### Computed band gap, formation energy and maximum atomic spin moment for crystals that contain oxygen

The table gives the band gap, formation energy and maximum atomic spin moment of 9 crystals that contain oxygen, all of which I computed at the PBE level using VASP. Band gaps calculated with PBE are usually smaller than measured ones.

\begin{tabular}{lrrr}
\hline
crystal & band gap (eV) & formation energy (eV/atom) & max. spin moment of an atom (μB) \\
\hline
GdScO3 (Pmm2) & 1.527 & -3.24 & 6.757 \\
Li2V3MnO8 (R3m) & 0.290 & -2.22 & 4.135 \\
NaNb2FeO6 (P4/mmm) & 0.000 & -2.04 & 3.250 \\
YFeBiO (P4/nmm) & 0.000 & -1.47 & 2.665 \\
BaMnO3 (cubic perovskite) & 0.349 & -2.19 & 2.530 \\
LiScCr2O4 (Pmmm) & 0.000 & -2.02 & 2.462 \\
TaNb2VO8 (Cmmm) & 0.000 & -2.60 & 2.013 \\
Li3V2SbO6 (C2/m) & 0.000 & -1.88 & 1.916 \\
SrCaIr2O6 (Amm2) & 0.000 & -1.66 & 0.061 \\
\hline
\end{tabular}

YFeBiO shows the highest formation energy in the table, -1.47 eV/atom, while GdScO3 shows the lowest, -3.24 eV/atom. As a rule, though not without exceptions, the crystals with a higher formation energy are those whose band gap is smaller. An exception: BaMnO3 has a higher formation energy than TaNb2VO8 (-2.19 eV/atom against -2.60 eV/atom), yet its band gap of 0.349 eV is larger than the 0.000 eV of TaNb2VO8.